The table below gives density, elastic constant C11, shear modulus and bulk modulus for 9 crystals with the half-Heusler structure, calculated with PBE using GPAW 26.7.0.

| crystal | density (g/cm³) | C11 (GPa) | shear modulus (GPa) | bulk modulus (GPa) |
|---|---|---|---|---|
| TaRuSb | 11.4 | 268.8 | 70.64 | 177.3 |
| IrMoSi | 10.5 | 281.8 | 66.51 | 216.8 |
| HfNiSi | 9.1 | 269.7 | 87.14 | 155.2 |
| NbRuSb | 8.9 | 259.0 | 66.25 | 169.5 |
| ScAuSn | 8.7 | 133.0 | 44.22 | 90.3 |
| VRuSb | 8.3 | 232.9 | 48.37 | 162.6 |
| NbNiSi | 6.6 | 264.6 | 71.55 | 177.5 |
| LiAgS | 4.5 | 77.9 | 19.13 | 52.8 |
| LiZnP | 3.6 | 126.0 | 50.75 | 64.5 |

As a rule, the elastic constant C11 is higher where the shear modulus is higher. This is a tendency, not a strict law. Compare NbNiSi with IrMoSi. Although NbNiSi has the higher shear modulus (71.55 GPa, against 66.51 GPa), its elastic constant C11 of 264.6 GPa is lower than the 281.8 GPa of IrMoSi.